### Band gap and volume per atom of crystals that contain oxygen

We calculated the band gap and volume per atom of 11 crystals that contain oxygen with r2SCAN+rVV10, using the unnamed plane-wave code. The table collects the results. The column with the mean atomic mass needs no calculation. The formula fixes it.

| crystal | structure | mean atomic mass (u) | band gap (eV) | volume per atom (Å³) |
|---|---|---|---|---|
| PbO2 | rutile | 79.73 | 0.00 | 13.953 |
| PdRhO2 | R-3m | 60.33 | 0.00 | 11.900 |
| PdRuO2 | R-3m | 59.87 | 0.00 | 11.331 |
| SrLaNb2O6 | I-42m | 50.83 | 0.00 | 13.050 |
| RbKNb2O6 | P4/mmm | 40.64 | 1.91 | 12.885 |
| Mg2ZnCdO4 | P4/mmm | 36.30 | 0.88 | 10.538 |
| MoO3 | P6/mmm | 35.99 | 0.22 | 14.808 |
| LaGaB2O6 | R3 | 32.62 | 4.43 | 11.417 |
| Al2Ge2O5 | P-3m1 | 31.02 | 0.00 | 10.840 |
| Ca2ScVO6 | I4/m | 27.20 | 1.95 | 11.335 |
| CuCNO | Cm | 26.39 | 2.50 | 12.485 |

Crystals with a higher mean atomic mass mostly have a smaller band gap. RbKNb2O6 and Al2Ge2O5 go against this. RbKNb2O6 has the higher mean atomic mass, 40.64 u to 31.02 u, while its band gap of 1.91 eV is larger than the 0.00 eV of Al2Ge2O5. LaGaB2O6 against Ca2ScVO6 is another exception. LaGaB2O6 has the higher mean atomic mass, 32.62 u against 27.20 u, yet its band gap is larger: 4.43 eV against 1.95 eV.